For 9 sheets that contain tellurium, the table gives the minimum direct gap and effective electron mass that CP2K yields at the LDA level. The structures come from a prior relaxation with r2SCAN+D3(BJ).

\begin{tabular}{lrrr}
\hline
crystal & form & minimum direct gap (eV) & electron mass (mₑ) \\
\hline
GeBiTe3 & 2 layers & 0.888 & 0.091 \\
BiSb5Te9 & 2 layers & 0.507 & 0.084 \\
GaTe & single layer & 1.431 & 0.283 \\
In4TeSeS2 & single layer & 1.062 & 0.194 \\
Mo2TeS3 & 2 layers & 1.252 & 0.644 \\
Bi2Te3 & 2 layers & 0.626 & 0.078 \\
MoTeS & single layer & 1.452 & 0.662 \\
Ga2TeSe & 2 layers & 0.851 & 0.135 \\
Bi3SbTe6 & 2 layers & 0.574 & 0.080 \\
\hline
\end{tabular}

Where the minimum direct gap is larger, the effective electron mass is usually larger too. Bi2Te3 and BiSb5Te9 run against this tendency: Bi2Te3 has the larger minimum direct gap of the two (0.626 eV against 0.507 eV), yet its effective electron mass, 0.078 mₑ, is smaller than that of BiSb5Te9, 0.084 mₑ. The mean effective electron mass reaches 0.500 mₑ among the 3 crystals that contain sulfur and 0.125 mₑ among the rest.